**Films that contain lead and their ionisation energy and minimum direct gap**

For 10 films that contain lead, this entry gives ionisation energy and minimum direct gap as obtained from PBEsol calculations in PySCF.

```
crystal         crystal structure                    film  ionisation energy (eV)  minimum direct gap (eV)
PbCl2(110)               fluorite                   4.9 Å                    6.85                      3.8
PbBr2(100)                 rutile                   7.0 Å                    6.62                      3.2
CdPbS2(100)                Pmn2_1                   7.7 Å                    5.17                      1.6
Pb2TeSe(11-20)               R-3m                   4.4 Å                    4.58                      1.2
PbSe(110)                       –  9 Å, Pb at the surface                    4.75                      1.0
SnPbSe2(110)                    –  9 Å, Sn at the surface                    4.99                      0.9
SiGePbC(11-20)               P3m1                   3.8 Å                    4.60                      0.8
SiGe2Pb(11-20)                R3m                   4.2 Å                    4.89                      0.6
SnPb5Se6(010)                C2/m                  12.9 Å                    4.28                      0.5
SnPbTeS(11-20)                R3m                   6.5 Å                    4.35                      0.5
```

In this set the ionisation energy is highest for PbCl2(110) (6.85 eV) and lowest for SnPb5Se6(010) (4.28 eV). A larger minimum direct gap goes, on the whole, with a higher ionisation energy.

Compared with SiGe2Pb(11-20), Pb2TeSe(11-20) has a larger minimum direct gap, 1.2 eV against 0.6 eV. Even so, its ionisation energy of 4.58 eV is lower than that of SiGe2Pb(11-20), 4.89 eV. A mean ionisation energy of 4.54 eV holds for the 3 crystals that contain tin. For the remaining crystals it is 5.35 eV.